Computed mean nearest-neighbour distance and surface energy of films with (11-20) faces that contain oxygen

For 15 films with (11-20) faces that contain oxygen, mean nearest-neighbour distance and surface energy were calculated with MACE-MPA-0 in MACE 0.3.16. The table sums up what came out.

| crystal | crystal structure | film | mean nearest-neighbour distance (Å) | surface energy (J/m²) |
|---|---|---|---|---|
| NaYO2(11-20) | R-3m | 6.8 Å | 2.2047 | 1.30 |
| ZrHfCO(11-20) | R3m | 8.1 Å | 2.1907 | 2.11 |
| SnPb3O6(11-20) | R-3 | 11.9 Å | 2.1304 | 0.61 |
| CaSnO3(11-20) | R-3 | 8.3 Å | 2.1029 | 1.16 |
| Ti2CO(11-20) | R-3m | 7.5 Å | 2.0629 | 2.67 |
| MgCd2O3(11-20) | P3m1 | 6.9 Å | 2.0528 | 0.78 |
| MgZnCd2O4(11-20) | P3m1 | 8.5 Å | 2.0407 | 0.72 |
| TaAgO3(11-20) | R-3c | 8.2 Å | 2.0179 | 0.86 |
| NaCoO2(11-20) | R-3m | 5.9 Å | 1.9860 | 0.92 |
| MgZnO2(11-20) | R3m | 6.5 Å | 1.9296 | 1.15 |
| AlAuO2(11-20) | R-3m | 8.7 Å | 1.9260 | 1.12 |
| InCuO2(11-20) | R-3m | 6.6 Å | 1.9228 | 0.81 |
| AlInO3(11-20) | R3m | 8.1 Å | 1.9044 | 1.12 |
| Ga2O3(11-20) | R-3 | 7.6 Å | 1.8588 | 0.96 |
| BeO(11-20) | wurtzite | 5.4 Å | 1.5672 | 1.49 |

The mean nearest-neighbour distance is largest for NaYO2(11-20), at 2.2047 Å, and smallest for BeO(11-20), at 1.5672 Å. We could not find any clear link between surface energy and mean nearest-neighbour distance in these results.